## Elastic constants C12 of crystals of space group I-4m2 from calculation

For 10 crystals of space group I-4m2, the elastic constants C12 were calculated with PBEsol using the unnamed code and are given below. The mean atomic mass is not a calculated result but follows directly from the formula.

| crystal | mean atomic mass (u) | C12 (GPa) |
|---|---|---|
| TiAlAgRu | 70.95 | 205 |
| AlCuAu2 | 121.12 | 175 |
| TiCu2Ag | 70.71 | 129 |
| TiTa2NbC4 | 68.84 | 121 |
| ZrHfO4 | 55.62 | 107 |
| LuScAs2O8 | 41.48 | 50 |
| ZrTi2WGe4 | 82.66 | 48 |
| Al2CuAsSe2 | 58.40 | 36 |
| LiIn2BiS2 | 84.95 | 30 |
| Al3SbAs2 | 58.76 | 28 |

For these crystals, the elastic constant C12 and the mean atomic mass appear unrelated. Averaged over the 3 crystals that contain arsenic, the elastic constant C12 is 38 GPa, compared with 116 GPa for the rest. Among these crystals, the elastic constant C12 is highest for TiAlAgRu, at 205 GPa, and lowest for Al3SbAs2, at 28 GPa.